The table lists the maximum atomic spin moments of 8 crystals with the spinel structure, as calculated with HSE06 in the unnamed plane-wave code. Relaxation of the crystal structures was carried out earlier with PBE. The mean atomic mass in the table is not a result of the calculations but follows from the formula.

| crystal | mean atomic mass (u) | max. spin moment of an atom (μB) |
|---|---|---|
| AlNi2O4 | 29.8 | 1.5 |
| AlCo2O4 | 29.8 | 2.9 |
| Mn2GeO4 | 35.2 | 4.3 |
| GeFe2O4 | 35.5 | 3.5 |
| ZnCr2S4 | 42.5 | 2.8 |
| Cu2SnO4 | 44.3 | 0.7 |
| Cr2CdS4 | 49.2 | 2.9 |
| MnIn2O4 | 49.8 | 4.2 |

No consistent trend of the mean atomic mass with the maximum atomic spin moment could be identified in the table. Of all entries, Mn2GeO4 has the largest maximum atomic spin moment, at 4.3 μB, while Cu2SnO4 has the smallest, at 0.7 μB.